## Elemental crystals: volume per atom, Fermi velocity and density of states near the Fermi level

Listed below are 7 elemental crystals with their volume per atom, Fermi velocity and density of states near the Fermi level, each worked out in VASP with SG4.

| crystal | volume per atom (Å³) | mean Fermi velocity (×10⁵ m/s) | DOS within 0.2 eV of the Fermi level (states/eV per atom) |
|---|---|---|---|
| Pd (R-3m) | 14.56 | 2.4 | 2.25 |
| Pd (hcp) | 14.59 | 2.5 | 2.37 |
| Pd (fcc) | 14.53 | 3.0 | 2.20 |
| Pt (Cmcm) | 15.08 | 3.9 | 1.79 |
| Mo (bcc) | 15.35 | 8.0 | 0.61 |
| Au (hcp) | 16.95 | 12.8 | 0.30 |
| Sn (I4_1/amd) | 26.57 | 13.1 | 0.46 |

Of all the crystals in the table, Sn has the highest Fermi velocity at 13.1 ×10⁵ m/s, while Pd (R-3m) has the lowest Fermi velocity at 2.4 ×10⁵ m/s. A higher Fermi velocity mostly goes with a lower density of states near the Fermi level in this table, although the trend is not strict. Not every crystal fits, though. Pd (hcp) has a higher Fermi velocity than Pd (R-3m) (2.5 ×10⁵ m/s against 2.4 ×10⁵ m/s), yet a higher density of states near the Fermi level (2.37 states/eV per atom against 2.25 states/eV per atom). If we split the table, the 3 crystals that contain palladium come to a mean Fermi velocity of 2.6 ×10⁵ m/s, against 9.4 ×10⁵ m/s for all others.